Below are the formation energy and volume per atom of 15 crystals of three elements. They come from r2SCAN calculations in VASP. The column for mean atomic mass is derived from the formula rather than calculated.

```
crystal	structure	mean atomic mass (u)	formation energy (eV/atom)	volume per atom (Å³)
Au12Sn3Sb	Pmm2	177.60	0.0108	19.4
HfSiO4	Cmmm	45.10	-3.2241	10.1
HfNi2Si2	I4/mmm	70.41	-0.7799	13.3
ZrTa3Si4	Pm	93.30	-0.5457	15.7
BiSbSe4	Cmcm	107.77	-0.0827	34.9
Zr2AlB6	R-3m	30.48	-0.6682	9.8
TiCu2Mo	P4mm	67.73	0.1131	13.9
SnAs2Te4	I-4m2	111.28	0.0711	30.0
CoSnPb	Ima2	128.28	0.2650	19.4
BaAgF3	cubic perovskite	60.44	-2.6350	18.3
NiSbS	P2_13	70.84	-0.3634	17.4
HfPdGe	half-Heusler	119.18	-0.7961	18.8
LuTaO4	C2/c	69.99	-3.5513	11.9
ScSbO3	R3m	42.94	-2.6152	14.9
AgSnN	P6_3mc	80.20	0.3795	16.4
```

The volume per atom ranges from 9.8 Å³ for Zr2AlB6 to 34.9 Å³ for BiSbSe4. The volume per atom largely follows the mean atomic mass. Crystals with a higher mean atomic mass mostly show a larger volume per atom. An exception is HfNi2Si2. Its mean atomic mass of 70.41 u is higher than the 60.44 u of BaAgF3. Its volume per atom of 13.3 Å³ is smaller than the 18.3 Å³ of BaAgF3. LuTaO4 and ScSbO3 form another counterexample. The mean atomic mass of LuTaO4 is higher (69.99 u against 42.94 u), while its volume per atom is smaller (11.9 Å³ against 14.9 Å³). The mean volume per atom is 12.3 Å³ among the 3 crystals that contain oxygen and 18.9 Å³ among the remaining ones.